**Surface energy and mean nearest-neighbour distance of films that contain tin**

Listed below are the surface energy and mean nearest-neighbour distance of 10 films that contain tin. All values were calculated with SevenNet-0 using SevenNet 0.13.0.

```
crystal          crystal structure    film  surface energy (J/m²)  mean nearest-neighbour distance (Å)
AuPtSn8(010)                  C222  11.8 Å                  0.169                                2.815
Sn3PbO8(010)                  Cmmm   6.8 Å                  0.683                                2.057
MnCoSn(11-20)             P6_3/mmc   8.6 Å                  0.984                                2.526
NiAuSn8(010)                  C222  17.5 Å                  0.153                                2.732
SnO2(001)                     Pa-3   5.1 Å                  1.222                                2.025
GeSn2Te2Se(010)             P2_1/m   6.5 Å                  0.231                                2.783
CuAuSn2(10-10)               P-3m1  14.9 Å                  0.391                                2.688
HfSn3O8(010)                  Cmmm   6.9 Å                  0.899                                2.021
SnS(010)                      Pnma   6.0 Å                  0.343                                2.519
Li2Au3Sn(010)                 C2/m   4.2 Å                  0.514                                2.695
```

SnO2(001) has the highest surface energy of the table, 1.222 J/m², and NiAuSn8(010) the lowest, 0.153 J/m². Crystals with a larger mean nearest-neighbour distance tend to have a lower surface energy. This does not hold for MnCoSn(11-20) and Sn3PbO8(010). The mean nearest-neighbour distance of MnCoSn(11-20) is larger, 2.526 Å against 2.057 Å, while its surface energy is higher, 0.984 J/m² against 0.683 J/m². In addition, Li2Au3Sn(010) deviates from the tendency when compared with SnS(010). Its mean nearest-neighbour distance is larger (2.695 Å compared with 2.519 Å), whereas its surface energy is higher than that of SnS(010) (0.514 J/m² compared with 0.343 J/m²).